# On the density of states near the Fermi level and lattice parameter a of crystals of the NiAs type that contain sulfur

For 6 crystals of the NiAs type that contain sulfur, the table gives the density of states near the Fermi level and lattice parameter a. The values come from calculations with r2SCAN+rVV10, carried out in VASP. No calculation enters the mean atomic mass. It is derived from the formula of each crystal.

\begin{tabular}{lrrr}
\hline
crystal & mean atomic mass (u) & DOS within 0.2 eV of the Fermi level (states/eV per atom) & a (Å) \\
\hline
BS & 21.4 & 0.2 & 3.04 \\
TiS & 40.0 & 0.6 & 3.26 \\
NiS & 45.4 & 0.6 & 3.40 \\
ScS & 38.5 & 0.5 & 3.61 \\
GeS & 52.3 & 0.1 & 3.70 \\
SnS & 75.4 & 0.2 & 3.93 \\
\hline
\end{tabular}

Where the lattice parameter a is larger, the mean atomic mass is usually higher too. The tendency does not hold for ScS and TiS. Although the lattice parameter a is larger for ScS, at 3.61 Å compared with 3.26 Å, its mean atomic mass of 38.5 u is lower than the 40.0 u of TiS. Among these crystals, SnS reaches the largest lattice parameter a. The crystal with the smallest lattice parameter a is BS.